**Calculated density and volume per atom for a set of crystals with the fluorite structure**

The table lists the density and volume per atom of 8 crystals with the fluorite structure, calculated at the PBE level with VASP. The mean atomic mass listed in the table is derived from the composition rather than from the calculations.

| crystal | density (g/cm³) | mean atomic mass (u) | volume per atom (Å³) |
|---|---|---|---|
| BeH2 | 1.19 | 3.7 | 5.13 |
| LuH2 | 9.24 | 59.0 | 10.60 |
| AgC2 | 6.25 | 44.0 | 11.69 |
| GaP2 | 3.96 | 43.9 | 18.39 |
| SmW2 | 12.64 | 172.7 | 22.69 |
| InAg2 | 7.89 | 110.2 | 23.19 |
| CuI2 | 5.73 | 105.8 | 30.64 |
| CdI2 | 5.43 | 122.1 | 37.33 |

Among the crystals considered, CdI2 has the largest volume per atom (37.33 Å³), while BeH2 has the smallest (5.13 Å³). The mean atomic mass generally follows the volume per atom, being higher in crystals whose volume per atom is larger. A counterexample is given by GaP2 and LuH2. With a volume per atom of 18.39 Å³, GaP2 exceeds LuH2 (10.60 Å³) in this respect, but its mean atomic mass, 43.9 u, is lower than the 59.0 u found for LuH2.